**Overview of the substitution energy, change in volume per atom and distance to the site's neighbours of point defects in crystals that contain tin**

For 11 point defects in crystals that contain tin, I calculated the substitution energy, change in volume per atom and distance to the site's neighbours with PBE as implemented in VASP. The results are collected in the following table.

```json
[
  {"crystal": "HfSi2SnO8", "crystal structure": "Cmm2", "defect": "Cl-doped, cell of 24 atoms", "substitution energy (eV)": 3.763, "change in volume (%)": 7.561, "mean distance to neighbours (Å)": 2.4742},
  {"crystal": "CdSnS3", "crystal structure": "R-3", "defect": "Tl-doped, cell of 30 atoms", "substitution energy (eV)": 1.083, "change in volume (%)": 2.082, "mean distance to neighbours (Å)": 2.7536},
  {"crystal": "Si3GeSn2N8", "crystal structure": "Imm2", "defect": "Al-doped, cell of 28 atoms", "substitution energy (eV)": 0.002, "change in volume (%)": 1.489, "mean distance to neighbours (Å)": 1.9603},
  {"crystal": "Ni2CuSn", "crystal structure": "Amm2", "defect": "Pb-doped, cell of 32 atoms", "substitution energy (eV)": 1.162, "change in volume (%)": 0.862, "mean distance to neighbours (Å)": 2.7311},
  {"crystal": "Cu2ZnSnS4", "crystal structure": "I-4", "defect": "Sb-doped, cell of 32 atoms", "substitution energy (eV)": 1.145, "change in volume (%)": 0.747, "mean distance to neighbours (Å)": 2.5666},
  {"crystal": "Zn2SiSnO6", "crystal structure": "R3", "defect": "Al-doped, cell of 40 atoms", "substitution energy (eV)": -1.896, "change in volume (%)": 0.083, "mean distance to neighbours (Å)": 2.0027},
  {"crystal": "SiGe2Sn", "crystal structure": "R3m", "defect": "Ga-doped, cell of 28 atoms", "substitution energy (eV)": -0.287, "change in volume (%)": -0.010, "mean distance to neighbours (Å)": 2.5188},
  {"crystal": "BaSn2PbO6", "crystal structure": "I-42m", "defect": "Sc-doped, cell of 30 atoms", "substitution energy (eV)": -3.557, "change in volume (%)": -0.129, "mean distance to neighbours (Å)": 2.1229},
  {"crystal": "Si2SnO6", "crystal structure": "C2", "defect": "Al-doped, cell of 36 atoms", "substitution energy (eV)": -2.151, "change in volume (%)": -0.138, "mean distance to neighbours (Å)": 1.7579},
  {"crystal": "MoSn3S8", "crystal structure": "R-3m", "defect": "Al-doped, cell of 24 atoms", "substitution energy (eV)": -1.261, "change in volume (%)": -2.501, "mean distance to neighbours (Å)": 2.4724},
  {"crystal": "Si2SnC3", "crystal structure": "P3m1", "defect": "Ga-doped, cell of 24 atoms", "substitution energy (eV)": -0.871, "change in volume (%)": -2.724, "mean distance to neighbours (Å)": 2.0165}
]
```

In general, the substitution energy is higher where the change in volume per atom is larger, though not in every case. This does not hold for Sc-doped BaSn2PbO6 and Ga-doped Si2SnC3. Although the change in volume per atom of Sc-doped BaSn2PbO6 is larger (−0.129 % compared with −2.724 %), its substitution energy of −3.557 eV is lower than the −0.871 eV of Ga-doped Si2SnC3. The substitution energy ranges from −3.557 eV for Sc-doped BaSn2PbO6 to 3.763 eV for Cl-doped HfSi2SnO8. Defect energies refer to neutral defects, with atoms exchanged with the pure elements.